VASP 6.6.1 calculations at the mBJ level provide the minimum direct gap, effective electron mass and effective hole mass listed here for 10 crystals that contain niobium. Structures used here come from an earlier relaxation with PBE.

```
crystal    structure  minimum direct gap (eV)  electron mass (mₑ)  hole mass (mₑ)
NaLiNb2O6         R3                    3.951               1.780             4.0
Li2TaNbO6        R-3                    3.850               0.798             2.3
KLiNb2O6          R3                    3.421               1.070             2.0
TaNbAg2O6       P4/m                    1.537               0.557             1.4
TaNbSe5           Cm                    0.880               1.011             1.2
TaNbS5            Cm                    1.043               0.711             1.1
TaNbH2O6         R-3                    3.493               0.758             1.0
KNbS3            R3m                    1.730               0.484             0.8
KNbSe3           R3m                    0.940               0.432             0.6
TaNbN2          Imm2                    0.860               0.537             0.2
```

Minimum direct gap ranges from 0.860 eV for TaNbN2 to 3.951 eV for NaLiNb2O6. Crystals with a larger effective hole mass mostly have a larger minimum direct gap as well. One exception is TaNbAg2O6: its effective hole mass is larger than that of TaNbH2O6 (1.4 mₑ against 1.0 mₑ), yet its minimum direct gap is smaller (1.537 eV against 3.493 eV). Similarly, the effective hole mass of TaNbSe5 (1.2 mₑ) is larger than that of KNbS3 (0.8 mₑ), and yet the minimum direct gap of TaNbSe5, 0.880 eV, is smaller than the 1.730 eV of KNbS3. A mean minimum direct gap of 3.741 eV is found for the 3 crystals that contain lithium, against 1.498 eV for the others.